To get a feel for how such data can be read, we start from a table of 15 crystals that contain tin. Their Fermi velocity and density of states near the Fermi level were calculated with r2SCAN in VASP 6.6.1. Before these calculations, the crystal structures had already been relaxed with a different method, PBEsol. The mean atomic mass is listed only for comparison, since it can be found from the formula without any calculation.

```
crystal,structure,mean Fermi velocity (×10⁵ m/s),DOS within 0.2 eV of the Fermi level (states/eV per atom),mean atomic mass (u)
GeSn,I-4m2,13.12,0.395,95.7
CuSn3,C2/m,12.30,0.403,104.9
AlGe2Sn,Pmm2,10.03,0.364,72.7
InAuSn2,P-3m1,9.66,0.325,137.3
AgAuPdSn,P3m1,8.19,0.403,132.5
InNiAuSn,P3m1,8.05,0.473,122.3
LuZnSn,half-Heusler,7.10,0.445,119.7
NiAg2Sn,Heusler,7.08,0.465,98.3
CoPdSn2,P-3m1,6.84,0.524,100.7
SnC,NiAs type,6.14,0.267,65.4
MoGeSnC,Pmm2,4.88,0.451,74.8
TiSnO,P3m1,4.51,0.421,60.9
Ti2SiSn,P-6m2,4.48,0.727,60.6
TaSiSnC,Pmm2,4.00,0.507,84.9
ZrSiSnC,Pmm2,3.79,0.605,62.5
```

In most cases, the crystal with the higher Fermi velocity of a pair is also the one whose density of states near the Fermi level is lower, so one property tends to fall as the other rises. The comparison of CuSn3 with SnC goes against the trend. Although CuSn3 has the higher Fermi velocity of the two, 12.30 ×10⁵ m/s rather than 6.14 ×10⁵ m/s, its density of states near the Fermi level is higher: 0.403 states/eV per atom against 0.267 states/eV per atom. Likewise, InNiAuSn and TiSnO do not follow the pattern. With 8.05 ×10⁵ m/s, InNiAuSn has the higher Fermi velocity, compared with 4.51 ×10⁵ m/s for TiSnO, and yet the density of states near the Fermi level of InNiAuSn, which is 0.473 states/eV per atom, is higher than that of TiSnO, which is 0.421 states/eV per atom. A similar Fermi velocity does not guarantee a similar density of states near the Fermi level, as TiSnO and Ti2SiSn show. With 4.51 ×10⁵ m/s and 4.48 ×10⁵ m/s, their Fermi velocity hardly differs, but the density of states near the Fermi level is 0.421 states/eV per atom and 0.727 states/eV per atom respectively. Among the crystals listed, 3 contain silicon. Their density of states near the Fermi level averages 0.613 states/eV per atom, compared with 0.411 states/eV per atom for the others.